Calculated electron affinity, minimum direct gap and ionisation energy are tabulated for 18 films that contain tellurium. Calculations were done with LDA in SIESTA. The crystal structures had been relaxed with a different method, PBEsol, before these calculations.

| crystal | crystal structure | film | electron affinity (eV) | minimum direct gap (eV) | ionisation energy (eV) |
|---|---|---|---|---|---|
| AlInTeC(11-20) | R3m | 5.8 Å | 4.41 | 0.396 | 4.7 |
| AuGe2SbTe5(11-20) | P3m1 | 4.2 Å | 4.17 | 0.439 | 4.5 |
| Ge2TeS(010) | Cm | 8.0 Å | 4.22 | 0.802 | 5.0 |
| YAgTe2(100) | P-42_1m | 13.8 Å | 4.60 | 0.818 | 5.4 |
| GeSnTeSe(11-20) | R3m | 4.2 Å | 4.02 | 0.915 | 4.9 |
| YInTeSe(11-20) | R3m | 8.4 Å | 3.42 | 1.211 | 4.3 |
| Mg5TeS4(100) | I-4m2 | 4.1 Å | 3.25 | 1.321 | 4.6 |
| Zn3Hg2Te5(100) | I-4m2 | 6.6 Å | 3.75 | 1.323 | 5.1 |
| Pb2TeS(11-20) | R-3m | 4.4 Å | 3.51 | 1.576 | 4.9 |
| Cd2TeSe(11-20) | P3m1 | 8.9 Å | 4.09 | 1.603 | 5.7 |
| BeTe(110) | zinc blende | 6.0 Å | 4.62 | 1.616 | 5.7 |
| MgCd3Te4(11-20) | R3m | 9.2 Å | 3.79 | 1.747 | 5.5 |
| MgZn2Te3(100) | – | 11 Å, Te at the surface | 3.42 | 2.078 | 5.5 |
| ZnTe(10-10) | P6_3mc | 3.7 Å | 3.55 | 2.126 | 5.7 |
| Cd3HgTe4(010) | Cm | 4.6 Å | 3.29 | 2.289 | 5.6 |
| Zn4TeSe2S(11-20) | P3m1 | 6.0 Å | 3.56 | 2.397 | 5.9 |
| Mg2TeS(11-20) | P3m1 | 6.4 Å | 3.11 | 2.638 | 5.7 |
| Zn2TeS(11-20) | R3m | 4.0 Å | 2.96 | 3.009 | 6.0 |

The highest ionisation energy is found for Zn2TeS(11-20) (6.0 eV), the lowest for YInTeSe(11-20) (4.3 eV). A tendency is seen: as the minimum direct gap rises, the ionisation energy mostly rises with it.

Against this trend, the ionisation energy of Mg5TeS4(100) (4.6 eV) is lower than that of Ge2TeS(010) (5.0 eV), even though the minimum direct gap of Mg5TeS4(100) (1.321 eV) is larger than that of Ge2TeS(010) (0.802 eV). The 3 crystals that contain germanium have a mean ionisation energy of 4.8 eV, the others a mean of 5.4 eV.